# Minimum direct gap, formation energy and effective hole mass for a set of crystals of three elements

Unnamed-code calculations at the r2SCAN level gave the minimum direct gap, formation energy and effective hole mass of 9 crystals of three elements shown in the table.

```
crystal,structure,minimum direct gap (eV),formation energy (eV/atom),hole mass (mₑ)
SrCaSb,I4/mmm,0.4,-1.121,1.5
ZnHgSe2,Pna2_1,0.5,-0.540,0.2
In5AsP4,R3m,0.7,-0.375,0.1
LaNiBi,half-Heusler,0.9,-0.761,0.2
Y4InN5,R-3m,1.6,-1.569,0.5
AlGa5P6,Cm,2.2,-0.562,0.2
Zn3SeS2,Imm2,2.3,-0.941,0.4
Zr2Pb3O7,I4/mmm,2.5,-2.375,0.6
MgNb2O6,C2/m,4.4,-2.921,2.4
```

With −0.375 eV/atom, In5AsP4 has the highest formation energy in the table, while MgNb2O6 has the lowest, −2.921 eV/atom. The effective hole mass and the formation energy tend to change in opposite directions: crystals with a larger effective hole mass mostly have a lower formation energy. SrCaSb has a larger effective hole mass than Y4InN5 (1.5 mₑ against 0.5 mₑ), but its formation energy is higher (−1.121 eV/atom against −1.569 eV/atom).